The data set covers 14 crystals of space group Amm2. For each of them the net spin moment per atom and formation energy were calculated in VASP 6.6.1 with PBE+U, and the results are listed in the table.

| crystal | net moment per atom (μB) | formation energy (eV/atom) |
|---|---|---|
| Gd5Ga2As | 4.75 | -0.66 |
| CaNi2SnO6 | 0.20 | -1.56 |
| Rb4VCoO6 | 0.00 | -1.92 |
| NaV6O15F | 0.00 | -2.22 |
| KV6O15F | 0.00 | -2.23 |
| LiV6O15F | 0.00 | -2.23 |
| V4Ni2O9F3 | 0.39 | -2.29 |
| MgV2Mn2O8 | 0.00 | -2.39 |
| Fe6OF11 | 0.06 | -2.51 |
| RbCoF4 | 0.22 | -2.54 |
| Sr6VMn3O14 | 0.13 | -2.72 |
| Ba3LaMn2O8 | 0.50 | -2.83 |
| Sr6V3FeO14 | 0.29 | -2.87 |
| Ba3LaCr2O8 | 0.07 | -2.92 |

The formation energy is highest for Gd5Ga2As, with -0.66 eV/atom, and lowest for Ba3LaCr2O8, with -2.92 eV/atom. There is no evident connection between the formation energy and the net spin moment per atom of the crystals listed here. The formation energy follows no single direction through the series LiV6O15F -2.23 eV/atom, NaV6O15F -2.22 eV/atom, KV6O15F -2.23 eV/atom, in which only one element changes, going down its group.